Crystals of space group Pmmm and their calculated lattice parameter b and mean nearest-neighbour distance

Calculations with SG4 in VASP 6.6.1 give the lattice parameter b and mean nearest-neighbour distance listed below for 8 crystals of space group Pmmm.

| crystal | b (Å) | mean nearest-neighbour distance (Å) |
|---|---|---|
| Al3Ag | 4.026 | 2.812 |
| AlCuPd2 | 3.999 | 2.555 |
| CoCuAgSn | 3.938 | 2.636 |
| TaNbW2 | 4.529 | 2.775 |
| Al3Ni | 3.610 | 2.619 |
| TiAl3 | 3.913 | 2.714 |
| CuAgAuSn | 4.053 | 2.861 |
| CuAgPdSn | 4.034 | 2.758 |

Among these crystals, the mean nearest-neighbour distance of CuAgAuSn is the largest, at 2.861 Å. That of AlCuPd2 is the smallest, at 2.555 Å. In most cases, the crystals with a larger mean nearest-neighbour distance are also those with a larger lattice parameter b. The tendency does not hold for every pair. For TiAl3, the mean nearest-neighbour distance is larger than for AlCuPd2 (2.714 Å and 2.555 Å), but the lattice parameter b is smaller (3.913 Å and 3.999 Å).